# Computed mean nearest-neighbour distance, density and band gap for a set of crystals of space group C2

Below are 9 crystals of space group C2. For each one, CP2K 2026.2 calculations at the PBE level give the mean nearest-neighbour distance, density and band gap shown.

| crystal | mean nearest-neighbour distance (Å) | density (g/cm³) | band gap (eV) |
|---|---|---|---|
| Ti3Si3S2O2 | 2.041 | 3.7 | 0.00 |
| Al8Ni2PtRu | 2.534 | 5.7 | 0.00 |
| ZrNiSi2Ge2 | 2.605 | 6.0 | 0.00 |
| Ti2SiGe3 | 2.620 | 6.0 | 0.00 |
| ZrTaSi2Ge2 | 2.650 | 8.0 | 0.00 |
| Si4Sn | 2.420 | 3.3 | 0.66 |
| BaTi2O5 | 1.966 | 4.9 | 2.18 |
| Li4NbSbO6 | 2.076 | 4.2 | 2.57 |
| Mg2WMoO8 | 1.859 | 4.8 | 3.26 |

You can see a tendency for the band gap to be smaller where the mean nearest-neighbour distance is larger. Si4Sn and Ti3Si3S2O2 go against the tendency. The mean nearest-neighbour distance of Si4Sn is larger (2.420 Å, compared with 2.041 Å), and still its band gap is larger: 0.66 eV compared with 0.00 eV. The mean nearest-neighbour distance ranges from 1.859 Å for Mg2WMoO8 up to 2.650 Å for ZrTaSi2Ge2.

Not every crystal here is known to exist. Calculations of this kind do not show which ones can be made.